# A table of band gap and energy above the bulk for sheets that contain molybdenum

For 10 sheets that contain molybdenum, the band gap and energy above the bulk were computed with rev-vdW-DF2. The program used was VASP 6.6.1. The table summarises the results.

```
crystal             form  band gap (eV)  energy above the bulk (J/m²)
VWMoS6          2 layers            0.0                         0.443
ReMoSe4         2 layers            0.0                         0.404
TaMoSe2S2   single layer            0.0                         0.393
MoSeS           4 layers            0.0                         0.453
WMoTe3Se        3 layers            0.7                         0.373
WMoBr4O4        2 layers            0.9                         0.114
W2MoSe2S4       2 layers            1.3                         0.374
Mo4Te2SeS5  single layer            1.4                         0.361
WMoSe4      single layer            1.5                         0.369
Mo4Se7S     single layer            1.5                         0.362
```

Among these crystals, the energy above the bulk is highest for MoSeS and lowest for WMoBr4O4, with values of 0.453 J/m² and 0.114 J/m² respectively. Broadly speaking, the band gap decreases as the energy above the bulk increases in this set, so that a higher energy above the bulk generally means a smaller band gap. The trend does not hold for WMoSe4 and WMoBr4O4. Although the energy above the bulk of WMoSe4 is higher (0.369 J/m² compared with 0.114 J/m²), its band gap of 1.5 eV is larger than the 0.9 eV of WMoBr4O4. The crystals WMoTe3Se and WMoSe4 agree closely in energy above the bulk (0.373 J/m² against 0.369 J/m²) but differ markedly in band gap (0.7 eV against 1.5 eV).